# Density and formation energy for a set of crystals that contain cobalt

Using UPET and PET-OMat-S, we calculated the density and formation energy of 11 crystals that contain cobalt, and the table that follows lists them for each crystal.

| crystal | structure | density (g/cm³) | formation energy (eV/atom) |
|---|---|---|---|
| CoPd | R-3m | 10.27 | 0.097 |
| Sr3Zr3Co2Ni2 | Cm | 5.39 | 0.092 |
| Fe13Co3 | P4/mmm | 8.15 | -0.029 |
| V2Co4SiGe3 | Amm2 | 7.21 | -0.078 |
| Ti5Co | R-3m | 5.14 | -0.102 |
| Ga2CoTe4 | P-42m | 5.48 | -0.179 |
| ThCo2H2 | P6/mmm | 10.32 | -0.237 |
| ZrCoH3 | Cmcm | 6.43 | -0.429 |
| AlCo2Ni2Si7 | Fmm2 | 4.81 | -0.447 |
| Lu2Co3Si5 | Ibam | 7.70 | -0.759 |
| CeCo2Si2 | I4/mmm | 6.87 | -0.764 |

Of all the crystals here, CoPd has the highest formation energy (0.097 eV/atom), while CeCo2Si2 has the lowest (-0.764 eV/atom). A plot of the formation energy against the density would show the points scattered without a clear trend. The 4 crystals that contain silicon have a mean formation energy of -0.512 eV/atom, while the others average -0.112 eV/atom.